**Crystals of space group Cmc2_1 that contain sulfur: lattice parameter c, lattice parameter b and band gap**

Listed here are 8 crystals of space group Cmc2_1 that contain sulfur with their lattice parameter c, lattice parameter b and band gap, all calculated with PBEsol using SIESTA.

| crystal | c (Å) | b (Å) | band gap (eV) |
|---|---|---|---|
| K2S3 | 7.2695 | 10.071 | 1.2 |
| Na2S3 | 6.6927 | 9.074 | 1.1 |
| Li2S3 | 6.9822 | 7.957 | 1.4 |
| Mg2CdSe2S | 6.7954 | 7.282 | 2.1 |
| Mg2HgSe2S | 6.8566 | 7.274 | 1.6 |
| Mg2ZnSe2S | 6.5672 | 7.100 | 2.4 |
| Ag2GeS3 | 6.4437 | 6.983 | 0.4 |
| Li2SnS3 | 6.4089 | 6.868 | 2.1 |

On the whole, a larger lattice parameter b goes with a larger lattice parameter c. One departure from the tendency involves Na2S3 and Mg2HgSe2S. Although Na2S3 has the larger lattice parameter b of the two, at 9.074 Å against 7.274 Å, its lattice parameter c of 6.6927 Å is smaller than the 6.8566 Å of Mg2HgSe2S. The largest lattice parameter b in the table belongs to K2S3, at 10.071 Å, and the smallest to Li2SnS3, at 6.868 Å.

Measured band gaps are usually larger than those calculated with PBEsol.